# Calculated maximum atomic spin moment and surface energy for films with (110) faces

Below you will find 16 films with (110) faces with their maximum atomic spin moment and surface energy, all of them computed with PBE in the unnamed code.

| crystal | crystal structure | film | max. spin moment of an atom (μB) | surface energy (J/m²) |
|---|---|---|---|---|
| Fe3Si(110) | Fm-3m | 7.9 Å | 2.6 | 2.25 |
| NiPt(110) | P4/mmm | 7.7 Å | 0.8 | 2.04 |
| Ti2MnCo(110) | P4/mmm | 8.4 Å | 2.1 | 2.41 |
| CoPt(110) | P4/mmm | 7.6 Å | 2.1 | 2.17 |
| Co(110) | fcc | 15.0 Å | 1.9 | 2.44 |
| ScTaCo2(110) | P4/mmm | 13.1 Å | 0.9 | 1.68 |
| MnFeB8(110) | P2/m | 5.0 Å | 0.5 | 1.75 |
| FeNi(110) | P4/mmm | 5.2 Å | 3.0 | 2.37 |
| CoSi(110) | CsCl type | 13.8 Å | 0.7 | 0.85 |
| CoCu3(110) | Fm-3m | 6.1 Å | 1.7 | 1.51 |
| Na2FeCoF6(110) | C2/m | 8.9 Å | 3.4 | 0.47 |
| NiMoSi(110) | half-Heusler | 9.9 Å | 0.7 | 1.74 |
| Fe3CoB2(110) | Fmm2 | 3.6 Å | 2.5 | 2.58 |
| HfVO4(110) | I4_1md | 9.5 Å | 1.2 | 0.64 |
| Fe2PdPt(110) | Pmmm | 6.6 Å | 3.1 | 1.69 |
| Al2CoNi(110) | P4/mmm | 8.2 Å | 0.4 | 1.76 |

Fe3CoB2(110) has the highest surface energy in the table, 2.58 J/m², and Na2FeCoF6(110) the lowest, 0.47 J/m². In this table, the surface energy and the maximum atomic spin moment are not related in any clear way. The surface energy is almost the same for ScTaCo2(110) and Fe2PdPt(110), 1.68 J/m² and 1.69 J/m², while the maximum atomic spin moment differs clearly, 0.9 μB against 3.1 μB.